The table below lists minimum optical phonon frequency and effective hole mass for 12 crystals of space group C2/m, all calculated with PBE in VASP.

```
crystal    min. optical phonon at Γ (cm⁻¹)  hole mass (mₑ)
Na4CuAuP2                             72.4           0.474
Sc3In2N5                             109.2           0.479
Sc3InN4                              128.8           0.571
Sr2P2CCl2                             47.2           0.851
Ta2O5                                 97.6           1.299
Si3SnO8                              164.8           1.377
TiSi3O8                              125.6           1.529
Ca4TeCI2                              50.6           1.895
Ti3SiO8                             -175.1           2.314
MgGeO3                               103.8           3.024
Na2CrInO4                            152.6           3.384
TiO2                                 117.9           3.708
```

The largest effective hole mass in the table belongs to TiO2, at 3.708 mₑ, and the smallest to Na4CuAuP2, at 0.474 mₑ. We could not find any clear link between effective hole mass and minimum optical phonon frequency in these results. If we split the table, the 7 crystals that contain oxygen come to 2.376 mₑ on average for effective hole mass, and the remaining ones to 0.854 mₑ.

Negative values in the phonon table are imaginary frequencies, written with a minus sign. Where one appears, the structure is not stable in this form.